Computed change in volume per atom, substitution energy and maximum gap near the Fermi level of boron-doped crystals

We run PBEsol calculations in GPAW 26.7.0 on 7 boron-doped crystals and collect their change in volume per atom, substitution energy and maximum gap near the Fermi level in the table below.

| crystal | crystal structure | defect | change in volume (%) | substitution energy (eV) | max. gap near the Fermi level (eV) |
|---|---|---|---|---|---|
| Zn3Cd2S5 | R3m | B-doped, cell of 30 atoms | −1.81 | 3.199 | 1.018 |
| BeGeP2 | I-42d | B-doped, cell of 32 atoms | −1.80 | 1.151 | 0.483 |
| Si | diamond | B-doped, cell of 32 atoms | −2.96 | 0.591 | 0.405 |
| Ge2TeS | Cm | B-doped, cell of 36 atoms | 0.41 | 2.020 | 0.390 |
| Si7Ge | Cm | B-doped, cell of 32 atoms | −2.97 | 0.617 | 0.385 |
| SiGe | C2/m | B-doped, cell of 32 atoms | −2.89 | 0.665 | 0.307 |
| Cu2HgSiSe4 | I-4 | B-doped, cell of 32 atoms | −2.55 | 1.164 | 0.224 |

If we compare any two crystals, the one with the higher substitution energy most often has the larger change in volume per atom as well. Take B-doped Zn3Cd2S5 and B-doped BeGeP2. The substitution energy of B-doped Zn3Cd2S5 is higher, 3.199 eV against 1.151 eV, but its change in volume per atom, −1.81 %, is smaller than that of B-doped BeGeP2, −1.80 %. Of all these crystals, B-doped Si7Ge shows the smallest change in volume per atom at −2.97 %, while B-doped Ge2TeS reaches 0.41 %, the largest change in volume per atom here. Each defect is neutral, and we count its energy with atoms going to or coming from the pure elements.